## Calculated substitution energy and change in volume per atom for carbon-doped crystals

This table holds substitution energy and change in volume per atom of 15 carbon-doped crystals, each computed with PBEsol using VASP 6.6.1.

| crystal | crystal structure | defect | substitution energy (eV) | change in volume (%) |
|---|---|---|---|---|
| CrB | Cmcm | C-doped, cell of 24 atoms | 1.4 | -0.6 |
| Sr2NCl | R-3m | C-doped, +1% biaxial strain in the (0001) plane, cell of 28 atoms | 4.0 | 0.3 |
| Al4PN3 | Pm | C-doped, cell of 32 atoms | 3.0 | 0.3 |
| GaInAs2 | R3m | C-doped, cell of 28 atoms | 2.5 | -4.6 |
| GaB2N3 | Imm2 | C-doped, cell of 30 atoms | 3.9 | 0.8 |
| Ga5BP6 | P3m1 | C-doped, cell of 36 atoms | 2.0 | -3.0 |
| Si | C2/m | C-doped, cell of 32 atoms | 1.1 | -4.0 |
| InN | rock salt | C-doped, cell of 32 atoms | 3.1 | 0.6 |
| Sc2GaN3 | Immm | C-doped, cell of 30 atoms | 3.8 | 0.9 |
| In3As2N | P3m1 | C-doped, cell of 24 atoms | 1.8 | -0.4 |
| Ga2AsP | R3m | C-doped, cell of 32 atoms | 2.4 | -3.8 |
| LaB6 | Pm-3m | C-doped, cell of 28 atoms | 1.3 | -1.2 |
| Sc3Al2N5 | R-3m | C-doped, cell of 40 atoms | 4.2 | 0.7 |
| Zr3Hf2NbN6 | P2/m | C-doped, cell of 24 atoms | 1.7 | 0.6 |
| Sc3AlN4 | Cmmm | C-doped, cell of 32 atoms | 4.2 | 0.7 |

C-doped Sc2GaN3 has the largest change in volume per atom (0.9 %), C-doped GaInAs2 the smallest (-4.6 %). Where the change in volume per atom is larger, the substitution energy is higher in most cases. C-doped CrB and C-doped GaInAs2 run against this: C-doped CrB has the larger change in volume per atom (-0.6 % against -4.6 %), yet its substitution energy is lower, 1.4 eV against 2.5 eV. Of the entries, 9 contain nitrogen. Their change in volume per atom averages 0.5 %, that of the others -2.9 %.